**Maximum gap near the Fermi level, change in volume per atom and substitution energy of point defects in crystals that contain hafnium**

For 7 point defects in crystals that contain hafnium, the maximum gap near the Fermi level, change in volume per atom and substitution energy were calculated with LDA using VASP. The results are given in the table.

```
crystal    crystal structure                      defect  max. gap near the Fermi level (eV)  change in volume (%)  substitution energy (eV)
Hf2SiSnO8              I-4m2  Zr-doped, cell of 48 atoms                               3.700                  0.20                     -4.98
HfSiC2                   R3m   P-doped, cell of 28 atoms                               0.968                  3.48                     -0.92
HfNiSn          half-Heusler  Sb-doped, cell of 24 atoms                               0.445                 -0.03                     -0.03
HfPtSn2S8               P3m1  Se-doped, cell of 36 atoms                               0.476                  0.63                      0.35
Zr3HfO8                 Pmm2   F-doped, cell of 24 atoms                               3.897                  0.04                      1.54
ZrHfTi2O8               Cmm2   N-doped, cell of 24 atoms                               1.997                  0.85                      5.62
CaHf2O5                 Cmcm   N-doped, cell of 32 atoms                               3.857                  0.63                      5.97
```

P-doped HfSiC2 has the largest change in volume per atom of all entries, 3.48 %, while Sb-doped HfNiSn has the smallest change in volume per atom, -0.03 %. Sorting the crystals by change in volume per atom does not produce any clear ordering in substitution energy.

Defect energies are for the neutral charge state and for exchange of atoms with the elements in their pure form.